**Worked example: maximum shift of a host atom and outward shift of the neighbours of point defects in crystals that contain nitrogen**

For this exercise we calculated the maximum shift of a host atom and outward shift of the neighbours of 8 point defects in crystals that contain nitrogen with PBE, using the unnamed code, and collected the results in the table.

```
crystal	crystal structure	defect	max. shift of a host atom (Å)	mean outward shift of neighbours (Å)
AlGaAsN	P3m1	Ga vacancy, cell of 35 atoms	0.53	0.53
Al2Ga3InN6	Cm	Ga vacancy (site 3 of 3), cell of 35 atoms	0.31	0.26
InN	wurtzite	In vacancy, cell of 35 atoms	0.31	0.25
Ge2SiN4	R3m	Ge vacancy (6-fold site), cell of 27 atoms	0.16	0.12
NbN	WC type	Nb vacancy, cell of 53 atoms	0.12	0.11
TiNb3N4	P-6m2	Ti vacancy, cell of 31 atoms	0.12	0.11
Y2Sc2InN5	C2/m	N vacancy (next to 1 In, 3 Sc and 2 Y), cell of 29 atoms	0.23	0.06
Ga5InN6	P3m1	N vacancy (site 5 of 6), cell of 47 atoms	0.11	-0.03
```

Crystals with a larger maximum shift of a host atom mostly have a larger outward shift of the neighbours as well, although this is a tendency rather than a strict rule. The N vacancy in Y2Sc2InN5 and the Nb vacancy in NbN go against this. The maximum shift of a host atom is larger for the N vacancy in Y2Sc2InN5 (0.23 Å) than for the Nb vacancy in NbN (0.12 Å), whereas the outward shift of the neighbours of the N vacancy in Y2Sc2InN5, 0.06 Å, is smaller than that of the Nb vacancy in NbN, 0.11 Å. Of the crystals in the table, the Ga vacancy in AlGaAsN has the largest maximum shift of a host atom, 0.53 Å, and the N vacancy in Ga5InN6 has the smallest, 0.11 Å.